Volume per atom, density and formation energy in crystals of three elements

The volume per atom, density and formation energy of 12 crystals of three elements follow. They were calculated with the unnamed code, using PBE. The mean atomic mass is taken directly from the formula.

| crystal | structure | volume per atom (Å³) | density (g/cm³) | mean atomic mass (u) | formation energy (eV/atom) |
|---|---|---|---|---|---|
| SnPb3O | Pm-3m | 26.425 | 9.505 | 151 | -0.2895 |
| GePb2C | R3m | 26.159 | 7.920 | 125 | 0.9863 |
| PdPtSi2 | P4/mmm | 14.519 | 10.227 | 89 | -0.2456 |
| Cd3TeS2 | P-3m1 | 23.281 | 6.288 | 88 | -0.4072 |
| Mg3ZnTe4 | P6_3mc | 33.242 | 4.051 | 81 | -0.7660 |
| Zr3TeS2 | R32 | 20.172 | 6.385 | 78 | -1.2847 |
| NiCu2Se3 | P-6m2 | 19.926 | 5.871 | 70 | -0.0882 |
| ZnSiAs2 | R3m | 22.545 | 4.480 | 61 | -0.0999 |
| FeCo2Ni | Pmm2 | 11.117 | 8.678 | 58 | -0.0134 |
| WSO6 | P4/mmm | 12.414 | 5.215 | 39 | -0.8824 |
| NbV2C3 | P-3m1 | 9.771 | 6.538 | 38 | -0.4969 |
| YAlO3 | R-3c | 10.366 | 5.250 | 33 | -3.2716 |

There is a positive tendency. Where the mean atomic mass is higher, the volume per atom is mostly larger too. Compare PdPtSi2 and ZnSiAs2. The mean atomic mass of PdPtSi2 is higher: 89 u against 61 u. But its volume per atom is smaller: 14.519 Å³ against 22.545 Å³. Crystals that contain tellurium: 3 entries, mean volume per atom 25.565 Å³. All others: mean volume per atom 17.027 Å³. Mg3ZnTe4 has the largest volume per atom in the table, 33.242 Å³. NbV2C3 has the smallest volume per atom, 9.771 Å³.